# Calculated maximum zone-centre phonon frequency without LO shift, transverse speed of sound, volume per atom and longitudinal speed of sound of crystals of two elements

This table collects calculated maximum zone-centre phonon frequency without LO shift, transverse speed of sound, volume per atom and longitudinal speed of sound for 13 crystals of two elements. The calculations were carried out in UPET with PET-OMat-S.

| crystal | max. phonon at Γ, no LO shift (cm⁻¹) | transverse speed of sound (km/s) | volume per atom (Å³) | longitudinal speed of sound (km/s) |
|---|---|---|---|---|
| V8N5 (Cmmm) | 698 | 4.375 | 10.131 | 8.265 |
| Al2Ru (I4/mmm) | 433 | 4.192 | 14.009 | 7.123 |
| Mn2Fe3 (Fmmm) | 295 | 3.030 | 11.298 | 5.867 |
| Si5Ge7 (P3m1) | 464 | 3.565 | 22.266 | 5.841 |
| Fe3Co2 (Fmmm) | 288 | 3.194 | 11.435 | 5.820 |
| FeRu (CsCl type) | 201 | 3.014 | 12.958 | 5.507 |
| Co3Ag (Pmmm) | 252 | 2.543 | 12.734 | 4.902 |
| Sn3N4 (I-43d) | 681 | 2.617 | 15.266 | 4.803 |
| Mg2Pd (P6_222) | 276 | 2.362 | 19.246 | 4.698 |
| Zn4Ni (Im-3m) | 291 | 2.398 | 17.016 | 4.319 |
| CoPt (P4/mmm) | 206 | 2.516 | 13.442 | 4.260 |
| AuPt3 (Cu3Au type) | 170 | 1.383 | 16.132 | 3.564 |
| Ge5Pb3 (Pmm2) | 232 | 1.316 | 30.759 | 2.847 |

The data suggest that the transverse speed of sound tends to increase with the longitudinal speed of sound, even if not every crystal follows this. One exception concerns Mg2Pd and CoPt. The longitudinal speed of sound is higher for Mg2Pd (4.698 km/s) than for CoPt (4.260 km/s), while the transverse speed of sound of Mg2Pd, at 2.362 km/s, is lower than that of CoPt, at 2.516 km/s. V8N5 comes out with the highest transverse speed of sound in the table, 4.375 km/s, whilst Ge5Pb3 has the lowest transverse speed of sound, 1.316 km/s.